Data set on crystals that contain gold: mean nearest-neighbour distance and density

The table below lists the mean nearest-neighbour distance and density of 19 crystals that contain gold, as calculated with PET-OMat-S in UPET. Unlike the other columns, the mean atomic mass is obtained directly from the composition.

| crystal | structure | mean atomic mass (u) | mean nearest-neighbour distance (Å) | density (g/cm³) |
|---|---|---|---|---|
| Mg6CuAu | P4/mmm | 50.8 | 2.983 | 4.425 |
| SrAuH3 | cubic perovskite | 57.5 | 2.147 | 7.659 |
| Cs2MnAuCl6 | P-3m1 | 73.0 | 2.760 | 3.982 |
| MgAuP | P-62m | 84.1 | 2.607 | 7.875 |
| MgZn2Au | Heusler | 88.0 | 2.764 | 8.989 |
| ZnFeNiAu | Pmm2 | 94.2 | 2.605 | 11.344 |
| Zn4CdCoAu2 | R-3m | 103.4 | 2.617 | 10.936 |
| NaCdAu2Ge2 | Imm2 | 112.4 | 2.748 | 8.806 |
| CdAu2SnSe4 | I-42m | 117.6 | 2.635 | 6.827 |
| MnIn4Au | I422 | 118.5 | 2.864 | 9.115 |
| NiCuAuPt | Pmm2 | 128.6 | 2.646 | 15.167 |
| Cs2InAuI6 | P4/mmm | 133.9 | 3.197 | 5.152 |
| AgAuSn2 | P-3m1 | 135.6 | 2.834 | 9.331 |
| AuPdSn6Bi2 | P2 | 143.4 | 2.870 | 8.882 |
| Zr3HfIn6Au6 | I-42m | 145.2 | 3.025 | 11.780 |
| La2CdAu4Ge | R-3m | 156.3 | 2.960 | 11.036 |
| Au5Pd3 | I4/mmm | 163.0 | 2.864 | 16.047 |
| AlAu5 | P-62m | 168.6 | 2.858 | 16.018 |
| SrAu5 | P6/mmm | 178.7 | 2.924 | 13.545 |

When the crystals are compared in pairs, the one with the higher density usually also has the higher mean atomic mass. A counterexample is MgZn2Au, whose density (8.989 g/cm³) is higher than that of Cs2InAuI6 (5.152 g/cm³) but whose mean atomic mass (88.0 u) is lower than the value for Cs2InAuI6 (133.9 u). The volume per atom is 43.161 Å³ for Cs2InAuI6 and 16.257 Å³ for MgZn2Au. This difference accounts for the lower density of Cs2InAuI6, even though its atoms are heavier. Averaged over the 3 crystals that contain magnesium, the density is 7.096 g/cm³. For the remaining crystals the mean is 10.352 g/cm³.